# Results for crystals of space group P2/m: lattice parameter b and mean nearest-neighbour distance

Calculations with LDA in GPAW gave the lattice parameter b and mean nearest-neighbour distance of the 8 crystals of space group P2/m listed here.

```
crystal       b (Å)  mean nearest-neighbour distance (Å)
PtSnO4       3.1647                               1.9797
ZrHfTi2N4    3.0729                               2.1303
ScInSeO2     3.3466                               2.1435
CoPtRuMoSi8  3.5845                               2.3512
OsAsP        2.9430                               2.3720
FeRuTe4      3.8827                               2.5162
TaNb5        4.5717                               2.7894
ScAgI4       4.0747                               2.8529
```

As a tendency, the lattice parameter b was larger for crystals with a larger mean nearest-neighbour distance. One exception was OsAsP: its mean nearest-neighbour distance was larger than that of PtSnO4 (2.3720 Å against 1.9797 Å), yet its lattice parameter b was smaller (2.9430 Å against 3.1647 Å). Of all entries, the mean nearest-neighbour distance of ScAgI4 was largest (2.8529 Å), and that of PtSnO4 was smallest (1.9797 Å).